# Band gap and net spin moment per atom of crystals that contain oxygen

The table lists 8 crystals that contain oxygen together with their band gap and net spin moment per atom, as calculated with PBEsol+U in SIESTA. All geometries come from an earlier relaxation with r2SCAN. We did not calculate the mean atomic mass. It is simply worked out from the formula.

```
crystal,structure,mean atomic mass (u),band gap (eV),net moment per atom (μB)
BaSrNiWO6,F-43m,56,2.7,0.20
Sr3Mn2O8,R-3m,39,1.6,0.31
NiSnO3,R-3,45,1.8,0.00
CoSnO3,R-3,45,1.0,0.00
La2ScFeO6,R-3,47,2.2,0.50
MnSnO3,R-3,44,1.2,0.00
LaFe3B4O12,R32,27,2.0,0.75
MnO2,P4_2nm,29,0.7,0.00
```

On the whole, the band gap follows the net spin moment per atom upward, although some crystals may not fit the trend. The trend does not hold for LaFe3B4O12 compared with BaSrNiWO6. With 0.75 μB against 0.20 μB, LaFe3B4O12 has the larger net spin moment per atom, but its band gap of 2.0 eV is smaller than that of BaSrNiWO6, which is 2.7 eV. For the 3 crystals that contain tin, the net spin moment per atom comes to 0.00 μB on average, against 0.35 μB for the remaining ones.